The table below listed the maximum atomic spin moment and band gap of 13 crystals that contain chlorine, all calculated with r2SCAN in VASP 6.6.1. Before these calculations, the crystal structures had been relaxed with PBE+D3(BJ).

```
crystal            max. spin moment of an atom (μB)  band gap (eV)
MnPbI2Cl2 (P2/m)                               4.52            2.6
VInP2Cl2 (Pm)                                  1.91            0.6
PrBiTe2Cl2 (P4mm)                              1.89            0.5
PrBiSe2Cl2 (P4mm)                              1.87            0.9
VCl3 (R-3)                                     1.86            0.5
NiCl2 (R-3m)                                   1.56            2.2
NiBrCl (R3m)                                   1.53            1.7
NiRuCl6 (C2)                                   1.48            0.0
NiIrCl6 (C2)                                   1.44            0.0
CuHgCl4 (P-4m2)                                0.57            0.0
ZnCuCl4 (P-4m2)                                0.54            0.0
BeCuCl4 (P-4m2)                                0.53            0.0
Ti2I2BrCl3 (Pm)                                0.00            0.2
```

As a rule, though not without exceptions, the crystals with the larger band gap were also those with the larger maximum atomic spin moment. One exception was NiBrCl. Its band gap of 1.7 eV was larger than the 0.5 eV of PrBiTe2Cl2, but its maximum atomic spin moment of 1.53 μB was smaller than the 1.89 μB of PrBiTe2Cl2. In this set, the maximum atomic spin moment ranged from 0.00 μB for Ti2I2BrCl3 to 4.52 μB for MnPbI2Cl2. The 3 crystals that contain copper had a mean maximum atomic spin moment of 0.55 μB, against 1.81 μB for the rest.

Calculations of this kind did not show whether all of these crystals can be made, and some of them exist only on paper.